**Computed substitution energy, distance to the site's neighbours and maximum gap near the Fermi level across point defects in crystals that contain sulfur**

This table collects 10 point defects in crystals that contain sulfur. Their substitution energy, distance to the site's neighbours and maximum gap near the Fermi level were calculated with the unnamed plane-wave code at the r2SCAN+rVV10 level.

```
crystal,crystal structure,defect,substitution energy (eV),mean distance to neighbours (Å),max. gap near the Fermi level (eV)
ZnS,zinc blende,"Ge-doped, cell of 32 atoms",2.765,2.57,1.68
PdGeS3,C2/m,"Si-doped, cell of 30 atoms",-0.985,2.14,1.34
AlAgS2,P3m1,"Pb-doped, cell of 36 atoms",3.349,2.71,1.23
GeS2,P4_2/nmc,"Br-doped, cell of 24 atoms",1.072,2.57,1.01
GaCuS2,I-42d,"Hg-doped, cell of 32 atoms",2.397,2.59,0.93
Mo3TeSeS4,Cm,"Br-doped, cell of 45 atoms",1.617,2.60,0.88
SnS2,Fd-3m,"C-doped, cell of 24 atoms",5.505,2.22,0.51
Cu3AsS4,Pmn2_1,"Hg-doped, cell of 32 atoms",1.201,2.55,0.47
MoS2,P6_3/mmc,"Pt-doped, cell of 24 atoms",4.696,2.44,0.36
Bi4Sb2Te8S,C2/m,"Sn-doped, cell of 30 atoms",0.276,3.06,0.33
```

If you compare maximum gap near the Fermi level with distance to the site's neighbours row by row, no consistent trend shows up. Of all entries, Si-doped PdGeS3 has the smallest distance to the site's neighbours and Sn-doped Bi4Sb2Te8S the largest, at 2.14 Å and 3.06 Å respectively. Defect energies are given for neutral defects, with atoms exchanged with the pure elements.